**Calculated net spin moment per atom, density of states near the Fermi level and degree of spin polarisation near the Fermi level of crystals of three elements**

I calculated the net spin moment per atom, density of states near the Fermi level and degree of spin polarisation near the Fermi level of 8 crystals of three elements with PBE, using GPAW, and put the results in the table below. The crystal structures come from a prior PBEsol relaxation.

```
crystal      structure  net moment per atom (μB)  DOS within 0.2 eV of the Fermi level (states/eV per atom)  degree of spin polarisation (%)
PdRuSi           P-62m                     0.033                                                       0.96                              3.5
NaRu3Si2        P6/mmm                     0.263                                                       0.96                              8.4
Ti2AlAg         I4/mmm                     0.286                                                       1.03                              9.1
LiMnAs          P4/nmm                     0.511                                                       0.40                             11.3
CeGa2Ni2        I4/mmm                     0.089                                                       1.61                             24.7
Mn3GaN           Pm-3m                     0.549                                                       0.64                             27.5
Co2NiAg           P3m1                     0.964                                                       1.03                             68.3
MnIrSb    half-Heusler                     1.004                                                       0.42                             70.6
```

As a rough trend, the entries with a larger net spin moment per atom also have a higher degree of spin polarisation near the Fermi level. I'd point to Ti2AlAg and CeGa2Ni2 as one exception. The net spin moment per atom is 0.286 μB for Ti2AlAg and 0.089 μB for CeGa2Ni2, while the degree of spin polarisation near the Fermi level is 9.1 % for Ti2AlAg and 24.7 % for CeGa2Ni2, so the degree of spin polarisation near the Fermi level of Ti2AlAg is lower despite its larger net spin moment per atom. I get a mean net spin moment per atom of 0.688 μB for the 3 crystals that contain manganese and 0.327 μB for all others. Of all the entries, MnIrSb comes out with the largest net spin moment per atom (1.004 μB), while the smallest net spin moment per atom belongs to PdRuSi (0.033 μB).